For 7 films with (111) faces, we calculated the surface energy and mean nearest-neighbour distance with EAM, using LAMMPS. The results are given below.

```
crystal     crystal structure    film  surface energy (J/m²)  mean nearest-neighbour distance (Å)
Nb(111)                   bcc   4.8 Å                    2.3                                2.588
Fe3Pt(111)         Cu3Au type   8.5 Å                    2.1                                2.489
PdPt3(111)         Cu3Au type   6.9 Å                    2.0                                2.695
Cu(111)                   fcc  10.5 Å                    1.5                                2.542
Pt(111)                   fcc   6.9 Å                    1.5                                2.695
MgZr3(111)         Cu3Au type   5.1 Å                    1.3                                3.032
Ag3Au(111)         Cu3Au type   9.6 Å                    0.9                                2.811
```

Where the surface energy is higher, the mean nearest-neighbour distance is usually smaller. PdPt3(111) departs from this trend. Its surface energy is higher than that of Cu(111) (2.0 J/m² against 1.5 J/m²), yet its mean nearest-neighbour distance is larger (2.695 Å against 2.542 Å). Values of the surface energy lie between 0.9 J/m², for Ag3Au(111), and 2.3 J/m², for Nb(111).